Films that contain nitrogen: surface energy, band gap, mean nearest-neighbour distance and electron affinity

For 16 films that contain nitrogen, the surface energy, band gap, mean nearest-neighbour distance and electron affinity were calculated with HSE06, using the unnamed code, and are listed in the table.

```
crystal,crystal structure,film,surface energy (J/m²),band gap (eV),mean nearest-neighbour distance (Å),electron affinity (eV)
CdSiN2(010),Pna2_1,13.3 Å,1.83,2.6,1.84,3.539
ZnAlNO(100),Pca2_1,11.0 Å,1.63,3.0,1.83,3.172
ZrZnN2(11-20),P3m1,6.5 Å,1.48,3.3,1.95,1.673
Hf2CN4(11-20),P-3m1,5.3 Å,1.41,2.5,1.70,2.890
Mg2SbN3(100),Cmc2_1,10.3 Å,1.34,2.7,1.98,2.845
Ca2PN3(001),Cmce,16.8 Å,1.18,3.5,1.88,1.223
MgZn2N2(10-11),P-3m1,10.2 Å,1.01,1.2,2.05,2.981
TaZn2N3(100),Cmc2_1,9.7 Å,0.99,3.5,1.93,2.752
Zn2GaNO2(100),Cmc2_1,4.8 Å,0.88,3.0,1.90,3.091
La2SeNF(010),C2/m,8.1 Å,0.77,2.6,2.40,1.819
MgCN2(11-20),P6_3/mmc,8.1 Å,0.74,4.3,1.44,1.640
CdCN2(11-20),R-3m,5.3 Å,0.47,3.3,1.47,2.293
Sr2NF(001),Fd-3m,5.3 Å,0.47,1.4,2.48,1.385
Ba3ZnN2O(110),P4/mmm,14.4 Å,0.35,1.3,2.27,1.549
ZnCN2(110),I-42d,9.3 Å,0.34,4.6,1.39,2.351
SrN6(010),Fddd,8.6 Å,0.32,4.8,1.37,1.492
```

Of all entries, SrN6(010) shows the smallest mean nearest-neighbour distance, 1.37 Å, while Sr2NF(001) shows the largest, 2.48 Å. As a rule, the mean nearest-neighbour distance is smaller where the band gap is larger, though the trend is not strict.

One exception is ZrZnN2(11-20). Its band gap of 3.3 eV is larger than the 2.5 eV of Hf2CN4(11-20), but its mean nearest-neighbour distance, 1.95 Å, is larger than that of Hf2CN4(11-20), 1.70 Å. TaZn2N3(100) and ZnAlNO(100) also run against the tendency: TaZn2N3(100) has the larger band gap (3.5 eV against 3.0 eV), yet its mean nearest-neighbour distance is larger (1.93 Å against 1.83 Å).